Calculated values of density and formation energy are given for 18 crystals of three elements. The calculations used PBEsol in VASP. Unlike the other columns, the mean atomic mass comes from the formula alone.

```json
[
  {"crystal": "NaVO3", "structure": "C2/c", "density (g/cm³)": 2.874, "mean atomic mass (u)": 24, "formation energy (eV/atom)": -2.3555},
  {"crystal": "BeCo2Ge", "structure": "Heusler", "density (g/cm³)": 8.273, "mean atomic mass (u)": 50, "formation energy (eV/atom)": -0.3797},
  {"crystal": "Ta3Pt5W2", "structure": "P4/mmm", "density (g/cm³)": 20.115, "mean atomic mass (u)": 189, "formation energy (eV/atom)": -0.4638},
  {"crystal": "Na2PdH4", "structure": "I4/mmm", "density (g/cm³)": 2.887, "mean atomic mass (u)": 22, "formation energy (eV/atom)": -0.2750},
  {"crystal": "HfWSi4", "structure": "P2/c", "density (g/cm³)": 9.059, "mean atomic mass (u)": 79, "formation energy (eV/atom)": -0.4571},
  {"crystal": "KTe2O6", "structure": "Fd-3m", "density (g/cm³)": 4.609, "mean atomic mass (u)": 43, "formation energy (eV/atom)": -1.2705},
  {"crystal": "LiTlIr2", "structure": "P6_3/mmc", "density (g/cm³)": 15.082, "mean atomic mass (u)": 149, "formation energy (eV/atom)": 0.3115},
  {"crystal": "V3Mn3Sn2", "structure": "Amm2", "density (g/cm³)": 8.135, "mean atomic mass (u)": 69, "formation energy (eV/atom)": -0.0044},
  {"crystal": "TaW2O8", "structure": "Amm2", "density (g/cm³)": 8.792, "mean atomic mass (u)": 62, "formation energy (eV/atom)": -2.4117},
  {"crystal": "Cu2As2O7", "structure": "C2/m", "density (g/cm³)": 4.716, "mean atomic mass (u)": 35, "formation energy (eV/atom)": -0.9553},
  {"crystal": "La3AlO6", "structure": "R32", "density (g/cm³)": 5.963, "mean atomic mass (u)": 54, "formation energy (eV/atom)": -3.3228},
  {"crystal": "CoSiGe", "structure": "P4/nmm", "density (g/cm³)": 6.535, "mean atomic mass (u)": 53, "formation energy (eV/atom)": -0.3743},
  {"crystal": "GaIn3P4", "structure": "Cm", "density (g/cm³)": 4.655, "mean atomic mass (u)": 67, "formation energy (eV/atom)": -0.2377},
  {"crystal": "TiRu2Mo", "structure": "P4/mmm", "density (g/cm³)": 10.082, "mean atomic mass (u)": 86, "formation energy (eV/atom)": -0.2662},
  {"crystal": "Zr2HfN3", "structure": "Cmcm", "density (g/cm³)": 9.574, "mean atomic mass (u)": 67, "formation energy (eV/atom)": -1.9726},
  {"crystal": "RbOs2Se6", "structure": "Fd-3m", "density (g/cm³)": 6.482, "mean atomic mass (u)": 104, "formation energy (eV/atom)": -0.0016},
  {"crystal": "Nb3Cr3Ga2", "structure": "R32", "density (g/cm³)": 8.354, "mean atomic mass (u)": 72, "formation energy (eV/atom)": -0.0719},
  {"crystal": "Ta2NbP3", "structure": "P-62c", "density (g/cm³)": 8.638, "mean atomic mass (u)": 91, "formation energy (eV/atom)": -0.4208}
]
```

Of all the entries, Ta3Pt5W2 has the highest density, at 20.115 g/cm³. The lowest density, 2.874 g/cm³, is found for NaVO3. The mean atomic mass and the density broadly move together: crystals with a higher mean atomic mass generally have a higher density. For RbOs2Se6 and Zr2HfN3 the order is different: RbOs2Se6 has the higher mean atomic mass (104 u versus 67 u), while its density (6.482 g/cm³) is lower than that of Zr2HfN3 (9.574 g/cm³). Although the atoms of RbOs2Se6 are heavier, each occupies 26.75 Å³, against 11.65 Å³ in Zr2HfN3. Since density is mean atomic mass divided by volume per atom, that makes RbOs2Se6 the less dense. The mean density is 12.655 g/cm³ over the 3 crystals that contain tungsten and 7.124 g/cm³ over the remainder.